## Computed densities of states near the Fermi level for crystals of space group P3m1

For 14 crystals of space group P3m1, we calculated the densities of states near the Fermi level. The calculations used LDA and were carried out in FLEUR. These calculations start from structures relaxed with PBEsol. The mean atomic mass comes from the formula alone, not from the calculations.

```
crystal	mean atomic mass (u)	DOS within 0.2 eV of the Fermi level (states/eV per atom)
In2AgAu	134	0.39
In2NiAu	121	0.49
In2AuP3	87	0.50
HfCrC	81	1.10
Si2Ge3Sn3	79	0.08
AlGePbH	77	0.12
NbWCN	76	0.14
Ta2VCN2	75	0.48
SnGeSiC	58	0.07
TiRuMo2N4	50	0.44
Nb2VCN2	46	0.48
TiCoNiSi6	37	0.26
NbSiC2	36	0.60
Si5GeC4	26	0.19
```

There is no clear link between the mean atomic mass and the density of states near the Fermi level in these crystals. The density of states near the Fermi level is highest for HfCrC (1.10 states/eV per atom) and lowest for SnGeSiC (0.07 states/eV per atom). On average, the density of states near the Fermi level is 0.12 states/eV per atom for the 4 crystals that contain germanium. For the rest, it is 0.49 states/eV per atom.